**Gap between filled and empty levels and maximum atomic spin moment of point defects in crystals that contain silicon**

Take 7 point defects in crystals that contain silicon. Their gap between filled and empty levels and maximum atomic spin moment were worked out with MS2 in VASP, and that is what the table shows. The crystal structures were relaxed beforehand with PBEsol, and these calculations start from those structures.

| crystal | crystal structure | defect | gap between filled and empty levels (eV) | max. spin moment of an atom (μB) |
|---|---|---|---|---|
| HfSiC2 | P3m1 | In-doped, cell of 36 atoms | 0.00 | 0.1 |
| MgSiN2 | I-42d | N vacancy, cell of 31 atoms | 0.45 | 0.1 |
| Si3N4 | I-43d | Si vacancy, cell of 27 atoms | 0.48 | 0.5 |
| SiO2 | P3_121 | 5.56% N | 1.81 | 0.6 |
| SiGe2Sn3N8 | Pm | Ge vacancy (site 2 of 2), cell of 27 atoms | 0.00 | 0.7 |
| Si3GeO8 | C2 | Si vacancy (site 1 of 2), cell of 23 atoms | 0.96 | 0.8 |
| Ni2SiO4 | spinel | Bi-doped, cell of 28 atoms | 0.00 | 1.6 |

Sorting by gap between filled and empty levels leaves the maximum atomic spin moments scattered, so for this set there is no clear link between them. If you split the table, the 3 crystals that contain oxygen come to a mean gap between filled and empty levels of 0.92 eV, and the rest to 0.23 eV.